Table of density of states near the Fermi level and work function for films with (110) faces

The table lists the density of states near the Fermi level and work function of 11 films with (110) faces, calculated with PBEsol in GPAW.

```
crystal	crystal structure	film	DOS within 0.2 eV of the Fermi level (states/eV per atom)	work function (eV)
NaInPtPb(110)	F-43m	7.3 Å	0.50	3.17
Hf(110)	fcc	9.4 Å	1.30	3.37
TiC(110)	rock salt	9.1 Å	0.39	3.86
Sr3CaCd2P3Br3(110)	–	9 Å, Cd at the surface	0.35	3.97
Pd3Sn10Pb2(110)	–	8 Å, Pb at the surface	0.44	4.00
Al5Cu2(110)	–	10 Å, Cu at the surface	0.33	4.34
InFeCo2(110)	Heusler	4.2 Å	1.26	4.63
NbWGe4(110)	C2/m	6.2 Å	0.62	4.79
AlPd(110)	–	9 Å, Al at the surface	0.39	4.83
Pd8Mo(110)	I4/mmm	5.8 Å	0.87	4.97
Fe5Co3Ru2(110)	–	10 Å, Ru at the surface	1.04	5.14
```

The density of states near the Fermi level ranges from 0.33 states/eV per atom for Al5Cu2(110) to 1.30 states/eV per atom for Hf(110). No clear relation between the density of states near the Fermi level and the work function is apparent in this table.